Calculated mean nearest-neighbour distance, density of states near the Fermi level and density of crystals that contain yttrium

The table lists 14 crystals that contain yttrium with their mean nearest-neighbour distance, density of states near the Fermi level and density. All values were calculated with PBEsol in GPAW 26.7.0.

\begin{tabular}{lrrrr}
\hline
crystal & structure & mean nearest-neighbour distance (Å) & DOS within 0.2 eV of the Fermi level (states/eV per atom) & density (g/cm³) \\
\hline
LuYHg6 & R-3m & 3.035 & 0.374 & 13.79 \\
LuYTl6 & P4/mmm & 3.273 & 0.431 & 12.34 \\
YNiPb3 & Cmmm & 2.684 & 0.422 & 10.20 \\
YNbFe4 & F-43m & 2.591 & 0.845 & 8.01 \\
YCo2 & cubic Laves & 2.639 & 1.317 & 7.81 \\
YNi2 & cubic Laves & 2.643 & 0.529 & 7.76 \\
Y2MgNiAu & Cmmm & 2.799 & 0.744 & 7.17 \\
Y3PbC & Pm-3m & 2.628 & 0.437 & 7.06 \\
YAgTeO & P3m1 & 2.363 & 0.306 & 6.33 \\
Y2InAs3 & P-6m2 & 2.873 & 0.216 & 5.99 \\
LiYAgP2 & Pmmm & 2.502 & 0.390 & 5.27 \\
LaYCuS4 & I4mm & 2.485 & 0.156 & 5.04 \\
YO & zinc blende & 2.257 & 0.757 & 4.92 \\
YTiAl2O6 & R32 & 1.925 & 0.286 & 4.90 \\
\hline
\end{tabular}

The density is highest for LuYHg6 (13.79 g/cm³) and lowest for YTiAl2O6 (4.90 g/cm³). As a tendency, the density is higher in crystals whose mean nearest-neighbour distance is larger. Y2InAs3 and YNbFe4 break the tendency. With 2.873 Å, Y2InAs3 has a larger mean nearest-neighbour distance than YNbFe4, which has 2.591 Å. Yet the density of Y2InAs3, 5.99 g/cm³, is lower than that of YNbFe4, 8.01 g/cm³. The 3 crystals that contain oxygen have a mean density of 5.38 g/cm³. The others have a mean of 8.22 g/cm³.